## Summary of density of states near the Fermi level and work function in films with (100) faces

Using SIESTA with optB88-vdW, we computed density of states near the Fermi level and work function for 8 films with (100) faces. The values follow. Relaxation of the structures was done earlier with PBE.

```
crystal       crystal structure    film  DOS within 0.2 eV of the Fermi level (states/eV per atom)  work function (eV)
CoNiSi4(100)               C2/m  18.6 Å                                                       0.21                 5.0
Ir2B3(100)                 C2/m   5.2 Å                                                       0.29                 5.5
NbVO4(100)                 Imm2   6.0 Å                                                       0.29                 4.3
LaRhGe3(100)               I4mm   6.7 Å                                                       0.37                 3.9
NiPdGe2(100)             Pmn2_1  14.3 Å                                                       0.42                 4.6
WSi2(100)                I4/mmm   8.1 Å                                                       0.58                 4.9
MoO2(100)              P4_2/mnm  11.7 Å                                                       0.59                 4.9
FeNi4(100)                 C2/m   7.2 Å                                                       1.44                 4.7
```

Here the work function and the density of states near the Fermi level are not clearly related. Of all entries, Ir2B3(100) has the largest work function, at 5.5 eV, and LaRhGe3(100) the smallest, at 3.9 eV.